The following values of elastic constant C44 and maximum zone-centre phonon frequency without LO shift were calculated for 7 crystals that contain iron with PET-OMat-S, using UPET 0.3.1.

| crystal | structure | C44 (GPa) | max. phonon at Γ, no LO shift (cm⁻¹) |
|---|---|---|---|
| TlFeAg2S4 | I-4 | 21 | 314.9 |
| FePd9 | P-6m2 | 32 | 262.3 |
| Fe2Pd3 | I4/mmm | 75 | 202.3 |
| FeNiPt | I4mm | 103 | 235.8 |
| Fe5W3 | Im-3m | 107 | 248.7 |
| FeCo4Ni4 | I4/mmm | 130 | 267.7 |
| Fe2CoNi5 | P4/mmm | 133 | 278.7 |

No consistent relation between the elastic constant C44 and the maximum zone-centre phonon frequency without LO shift is apparent here. The highest maximum zone-centre phonon frequency without LO shift in the table belongs to TlFeAg2S4, at 314.9 cm⁻¹. The lowest maximum zone-centre phonon frequency without LO shift belongs to Fe2Pd3, at 202.3 cm⁻¹.